# Computed ionisation energy, mean nearest-neighbour distance and electron affinity in films with (101) faces

I ran PBE calculations in Quantum ESPRESSO for 7 films with (101) faces. The table gives the resulting ionisation energy, mean nearest-neighbour distance and electron affinity for each of them.

```
crystal        crystal structure    film  ionisation energy (eV)  mean nearest-neighbour distance (Å)  electron affinity (eV)
La2TeO2(101)              I4/mmm   7.9 Å                   2.810                               2.5008                     1.2
Bi2TeO2(101)              I4/mmm   7.7 Å                   4.165                               2.3771                     3.2
BaRu2As2(101)             I4/mmm   4.0 Å                   4.223                               2.6209                     4.1
SrCo2As2(101)             I4/mmm   3.8 Å                   4.374                               2.4505                     4.3
Bi2SeO2(101)              I4/mmm   7.5 Å                   4.745                               2.3257                     3.0
TiO2(101)                 rutile  10.0 Å                   6.727                               1.8418                     4.6
CaCdF4(101)               P4/mmm  12.7 Å                   7.995                               2.3604                     3.9
```

A higher ionisation energy tends to come with a smaller mean nearest-neighbour distance here, although the pattern is not strict. Not every pair fits. The mean nearest-neighbour distance of BaRu2As2(101) is larger than that of La2TeO2(101) (2.6209 Å against 2.5008 Å), although the ionisation energy of BaRu2As2(101) is higher (4.223 eV against 2.810 eV).